The values in the table were not taken from experiment but calculated with PBEsol in Quantum ESPRESSO: they gave the mean nearest-neighbour distance, work function and surface energy of 16 films that contain calcium.

| crystal | crystal structure | film | mean nearest-neighbour distance (Å) | work function (eV) | surface energy (J/m²) |
|---|---|---|---|---|---|
| CaCoNiP2(100) | I-4m2 | 5.7 Å | 2.31 | 4.033 | 1.5 |
| SrCaNi4As4(010) | C2/m | 4.1 Å | 2.39 | 4.011 | 0.9 |
| CaNi2Si(10-10) | P6_3/mmc | 3.4 Å | 2.40 | 3.802 | 1.9 |
| CaSi2(11-20) | R-3m | 7.7 Å | 2.51 | 3.571 | 1.0 |
| CaPd2Si2(100) | I4/mmm | 6.2 Å | 2.51 | 4.006 | 1.3 |
| CaMnSi(100) | P4/nmm | 5.8 Å | 2.53 | 3.177 | 1.3 |
| CaAl2Si2(11-20) | P-3m1 | 6.2 Å | 2.57 | 4.220 | 1.1 |
| CaSi(001) | Cmcm | 3.9 Å | 2.65 | 2.842 | 1.0 |
| CaZnAg(001) | C2/m | 5.3 Å | 2.69 | 2.843 | 0.7 |
| CaHfZnIr(110) | F-43m | 7.0 Å | 2.73 | 3.625 | 1.1 |
| Ca2Au2Pb(100) | P4/mbm | 4.0 Å | 2.94 | 3.386 | 0.9 |
| Ca3Hg2(100) | P4/mbm | 8.4 Å | 3.09 | 3.058 | 0.7 |
| CaLi2(100) | I4/mmm | 13.3 Å | 3.17 | 2.943 | 0.5 |
| CaBi2(001) | Cmcm | 6.8 Å | 3.24 | 3.952 | 0.7 |
| Ba2Ca5(100) | C2/m | 19.7 Å | 3.83 | 2.644 | 0.5 |
| BaCa(110) | CsCl type | 19.6 Å | 3.93 | 2.477 | 0.4 |

When the crystals were compared by work function and by mean nearest-neighbour distance, a larger work function was mostly matched by a smaller mean nearest-neighbour distance. One exception was CaBi2(001). Its work function of 3.952 eV was larger than the 2.842 eV of CaSi(001), but its mean nearest-neighbour distance of 3.24 Å was larger than the 2.65 Å of CaSi(001).